Using GPAW at the r2SCAN level, we have calculated the density and lattice parameter a of 9 crystals of space group I4/mcm that contain boron, and the table below sets them side by side. Unlike the other columns, the mean atomic mass is not calculated but simply read off from the formula.

```
crystal  density (g/cm³)  mean atomic mass (u)  a (Å)
Ta5SiB2           14.155                 119.3   6.22
Ti5SiB2            4.485                  36.1   6.08
Mo5SiB2            8.726                  66.2   6.02
Ta2B              15.137                 124.2   5.80
V5SiB2             5.661                  38.1   5.77
W2B               17.070                 126.2   5.56
Mo2B               9.231                  67.6   5.54
Cr2B               6.864                  38.3   5.11
Mn2B               7.789                  40.2   5.03
```

The density is highest for W2B, where it reaches 17.070 g/cm³, and lowest for Ti5SiB2, where it comes to 4.485 g/cm³. For every crystal in the table, its place in the ranking by density matches its place in the ranking by mean atomic mass.